Computed values for point defects in crystals that contain magnesium: defect formation energy, maximum shift of a host atom and maximum gap near the Fermi level

What follows is a table of 12 point defects in crystals that contain magnesium. The defect formation energy, maximum shift of a host atom and maximum gap near the Fermi level given for each were calculated in VASP with r2SCAN.

| crystal | crystal structure | defect | defect formation energy (eV) | max. shift of a host atom (Å) | max. gap near the Fermi level (eV) |
|---|---|---|---|---|---|
| Mg3ZnS3O | Amm2 | Mg-on-Zn antisite, cell of 32 atoms | -1.1 | 0.06 | 2.851 |
| MgZn2S3 | I-4m2 | Zn-on-Mg antisite, cell of 30 atoms | 1.3 | 0.08 | 2.950 |
| MgPb3S4 | R-3m | S vacancy (next to 6 Pb), cell of 31 atoms | 2.3 | 0.09 | 0.595 |
| Mg3Sb2 | P-3m1 | Mg vacancy (6-fold site), cell of 44 atoms | 1.3 | 0.10 | 0.508 |
| KMgBi | P4/nmm | K vacancy, cell of 23 atoms | 1.9 | 0.12 | 1.031 |
| MgSiAs2 | I-42d | Si-on-Mg antisite, cell of 32 atoms | 3.2 | 0.15 | 0.576 |
| MgTiO3 | C2/m | O vacancy (3-fold site), cell of 29 atoms | 6.6 | 0.15 | 2.201 |
| MgZn5O6 | R3 | Zn vacancy (site 2 of 3), cell of 23 atoms | 6.3 | 0.22 | 1.823 |
| MgZnO2 | R3m | Mg vacancy, cell of 27 atoms | 9.1 | 0.23 | 2.297 |
| Mg2ZnO3 | P-3m1 | H interstitial, cell of 25 atoms | 3.6 | 0.44 | 2.662 |
| Mg3CdF8 | P2/m | F vacancy (site 4 of 4), cell of 23 atoms | 7.0 | 0.68 | 4.288 |
| MgTe | NiAs type | Te interstitial, cell of 49 atoms | 4.4 | 1.30 | 1.631 |

The largest maximum shift of a host atom in the table belongs to the Te interstitial in MgTe (1.30 Å), the smallest to the Mg-on-Zn antisite in Mg3ZnS3O (0.06 Å). The defect formation energy tends to follow the maximum shift of a host atom. Crystals whose maximum shift of a host atom is larger mostly show a higher defect formation energy, though not in every case. Compare the H interstitial in Mg2ZnO3 with the O vacancy in MgTiO3. The maximum shift of a host atom is 0.44 Å for the H interstitial in Mg2ZnO3 and 0.15 Å for the O vacancy in MgTiO3, so that of the H interstitial in Mg2ZnO3 is larger. Even so, the defect formation energy of the H interstitial in Mg2ZnO3, 3.6 eV, is lower than that of the O vacancy in MgTiO3, 6.6 eV. The comparison of the Te interstitial in MgTe with the Mg vacancy in MgZnO2 likewise runs against the trend. The maximum shift of a host atom of the Te interstitial in MgTe is larger (1.30 Å versus 0.23 Å), but its defect formation energy of 4.4 eV is lower than the 9.1 eV of the Mg vacancy in MgZnO2. All defects considered here are neutral. Their energies refer to exchange of atoms with the pure elements.